### Computed maximum gap near the Fermi level and maximum shift of a host atom of selected cadmium vacancies

For each of 14 cadmium vacancies, the table lists the maximum gap near the Fermi level and maximum shift of a host atom. These are computed values, obtained with PBEsol as implemented in the unnamed plane-wave code.

| crystal | crystal structure | defect | max. gap near the Fermi level (eV) | max. shift of a host atom (Å) |
|---|---|---|---|---|
| CdHClO | P6_3mc | Cd vacancy, cell of 31 atoms | 2.624 | 0.4 |
| CdSiSnO5 | C2/c | Cd vacancy, cell of 47 atoms | 2.484 | 0.3 |
| Mg2ZnCdO4 | P3m1 | Cd vacancy, cell of 31 atoms | 1.203 | 0.5 |
| Al2Cd3SnO8 | Cm | Cd vacancy (site 2 of 3), cell of 27 atoms | 0.945 | 0.1 |
| ZnCdTe2 | P-4m2 | Cd vacancy, cell of 31 atoms | 0.923 | 0.3 |
| Cd6SeS5 | P3m1 | Cd vacancy (site 4 of 6), cell of 35 atoms | 0.884 | 0.2 |
| Zn2CdSe3 | P6_3mc | Cd vacancy, cell of 47 atoms | 0.865 | 0.3 |
| SrCaCd4P4 | C2/m | Cd vacancy (site 1 of 2), cell of 29 atoms | 0.860 | 0.2 |
| BaSrCd4P4 | C2/m | Cd vacancy (site 1 of 2), cell of 29 atoms | 0.811 | 0.2 |
| Zn3Cd2Se4S | R3m | Cd vacancy (next to 4 Se), cell of 29 atoms | 0.789 | 0.3 |
| Cd4Se3S | Cm | Cd vacancy (site 1 of 4), cell of 31 atoms | 0.771 | 0.2 |
| ZnCd2Hg2S5 | Cm | Cd vacancy (site 1 of 2), cell of 49 atoms | 0.561 | 0.2 |
| ZnCd5Hg2Se8 | Cm | Cd vacancy (site 2 of 5), cell of 31 atoms | 0.352 | 0.3 |
| ZnCd3Te2S2 | Cmm2 | Cd vacancy (site 1 of 2), cell of 31 atoms | 0.339 | 0.7 |

The largest maximum gap near the Fermi level in the table belongs to the Cd vacancy in CdHClO, at 2.624 eV. The smallest belongs to the Cd vacancy in ZnCd3Te2S2, at 0.339 eV. In this table, the maximum shift of a host atom and the maximum gap near the Fermi level show no clear relation. The 4 crystals that contain oxygen have a mean maximum gap near the Fermi level of 1.814 eV. For the others, the mean is 0.716 eV.